For 8 crystals of space group C222 that contain oxygen, density, band gap and mean nearest-neighbour distance were computed with VASP 6.6.1 at the PBEsol level and are collected below.

| crystal | density (g/cm³) | band gap (eV) | mean nearest-neighbour distance (Å) |
|---|---|---|---|
| NbMo3O8 | 5.52 | 0.00 | 2.00 |
| Ti2NbWO8 | 6.20 | 0.00 | 1.96 |
| Hf3VO8 | 7.62 | 0.00 | 1.98 |
| Zr2TiNbO8 | 4.73 | 0.00 | 2.01 |
| GeSn3O8 | 5.96 | 1.33 | 1.97 |
| Ti3SiO8 | 3.89 | 2.05 | 1.85 |
| Ti3GeO8 | 4.25 | 2.38 | 1.91 |
| TiSi3O8 | 3.86 | 3.05 | 1.79 |

A larger mean nearest-neighbour distance mostly goes with a smaller band gap, though not in every case. Compared with Ti2NbWO8, GeSn3O8 has a larger mean nearest-neighbour distance (1.97 Å versus 1.96 Å) and yet a larger band gap (1.33 eV versus 0.00 eV). The largest mean nearest-neighbour distance in the table belongs to Zr2TiNbO8 (2.01 Å), the smallest to TiSi3O8 (1.79 Å).